This table lists 12 films with (11-20) faces with their minimum direct gap, ionisation energy and electron affinity. All values were calculated with HSE06 in VASP 6.6.1. These calculations start from structures that had already been relaxed with PBE.

```
crystal          crystal structure             film  minimum direct gap (eV)  ionisation energy (eV)  electron affinity (eV)
Cs2O(11-20)                   R-3m            8.5 Å                     1.41                   2.597                    1.22
NaCuCl2(11-20)                P3m1            6.1 Å                     3.97                   6.081                    2.23
AlN(11-20)                P6_3/mmc            5.0 Å                     3.04                   5.792                    2.75
Mg4TeSe3(11-20)                R3m            4.3 Å                     3.87                   6.739                    3.00
SiGe(11-20)                   R-3m  9.9 Å, H-capped                     1.62                   4.963                    3.34
AlIn2As3(11-20)               P3m1            4.3 Å                     2.44                   5.714                    3.37
MgCd2O3(11-20)                P3m1            3.5 Å                     3.12                   6.508                    3.44
AlGaSbAs(11-20)               P3m1            8.5 Å                     1.79                   5.463                    3.68
ZnHgTeSe(11-20)                R3m            6.6 Å                     1.86                   5.810                    3.95
AlGa2As3(11-20)               P3m1           10.2 Å                     1.85                   5.511                    4.06
AlGaPN(11-20)                 P3m1            5.3 Å                     2.16                   5.971                    4.06
InAlN2(11-20)                 P3m1            5.0 Å                     1.72                   5.808                    4.09
```

Across the table, a higher ionisation energy is mostly found in crystals whose minimum direct gap is larger. Not every pair follows this. AlN(11-20) has a larger minimum direct gap than ZnHgTeSe(11-20), 3.04 eV against 1.86 eV, yet its ionisation energy is lower: 5.792 eV against 5.810 eV. Likewise, AlIn2As3(11-20) has a larger minimum direct gap than InAlN2(11-20) (2.44 eV and 1.72 eV, respectively), while its ionisation energy is lower than that of InAlN2(11-20) (5.714 eV against 5.808 eV). The largest minimum direct gap in the table belongs to NaCuCl2(11-20), at 3.97 eV, and the smallest to Cs2O(11-20), at 1.41 eV.